Calculated formation energy and density of crystals of space group R-3m

Calculations with PBE+D3(BJ) in VASP 6.6.1 gave the formation energy and density listed here for 10 crystals of space group R-3m.

```json
[
  {"crystal": "Ca2N", "formation energy (eV/atom)": -0.8449, "density (g/cm³)": 2.3},
  {"crystal": "ScAgBr4", "formation energy (eV/atom)": -1.1414, "density (g/cm³)": 5.1},
  {"crystal": "Mo2PS2", "formation energy (eV/atom)": -0.5502, "density (g/cm³)": 6.0},
  {"crystal": "AgBiBr4", "formation energy (eV/atom)": -0.5404, "density (g/cm³)": 6.1},
  {"crystal": "As8Te9", "formation energy (eV/atom)": -0.0030, "density (g/cm³)": 6.5},
  {"crystal": "Sb8Te9", "formation energy (eV/atom)": -0.1127, "density (g/cm³)": 6.6},
  {"crystal": "BiSbTeSe2", "formation energy (eV/atom)": -0.2527, "density (g/cm³)": 7.1},
  {"crystal": "MnBi2Te4", "formation energy (eV/atom)": -0.2063, "density (g/cm³)": 7.6},
  {"crystal": "Bi8Te9", "formation energy (eV/atom)": -0.2063, "density (g/cm³)": 8.2},
  {"crystal": "InCu", "formation energy (eV/atom)": 0.1964, "density (g/cm³)": 8.4}
]
```

InCu had the highest density, 8.4 g/cm³, and Ca2N the lowest, 2.3 g/cm³. A higher density tended to go with a higher formation energy. MnBi2Te4 and As8Te9 went against this. MnBi2Te4 had the higher density, 7.6 g/cm³ against 6.5 g/cm³, but its formation energy, -0.2063 eV/atom, was lower than the -0.0030 eV/atom of As8Te9. The mean density was 7.2 g/cm³ for the 5 crystals that contain tellurium, against 5.6 g/cm³ for the rest.